The minimum direct gap and effective electron mass of the 10 crystals of four elements in the following table are calculated values, obtained with LDA as implemented in Quantum ESPRESSO 7.5.

| crystal | minimum direct gap (eV) | electron mass (mₑ) |
|---|---|---|
| GaBPN (P-6m2) | 0.739 | 0.197 |
| Sc3GaIn2N6 (C2/m) | 0.806 | 0.235 |
| Sc2AlIn3N6 (P31m) | 1.555 | 0.220 |
| Sr2HfPbO6 (Amm2) | 1.513 | 0.261 |
| RbNaPb2Cl6 (P4/mmm) | 1.519 | 0.603 |
| La2ScGaO6 (P4/mmm) | 2.847 | 0.569 |
| Cs2YAgF6 (Fm-3m) | 3.317 | 0.476 |
| Na2H2SeO (Pm) | 2.501 | 0.320 |
| BaZr2PbO6 (Pm) | 3.452 | 0.689 |
| Ba2ZrTiO6 (Amm2) | 2.992 | 0.633 |

In general, a larger minimum direct gap goes along with a larger effective electron mass in this set. Sc2AlIn3N6 and Sr2HfPbO6 go against this: Sc2AlIn3N6 has the larger minimum direct gap of the two (1.555 eV against 1.513 eV), yet its effective electron mass is smaller (0.220 mₑ against 0.261 mₑ). At one end of the range stands BaZr2PbO6, whose effective electron mass of 0.689 mₑ is the largest in the table, and at the other end GaBPN, with 0.197 mₑ. Averaged over the 3 entries that contain nitrogen, the effective electron mass is 0.217 mₑ, compared with 0.507 mₑ for the rest. Sr2HfPbO6 and RbNaPb2Cl6 have nearly the same minimum direct gap, 1.513 eV and 1.519 eV, but clearly different values of the effective electron mass, 0.261 mₑ and 0.603 mₑ. The calculations do not establish that each of these crystals can be made, and some of them have so far existed only on paper.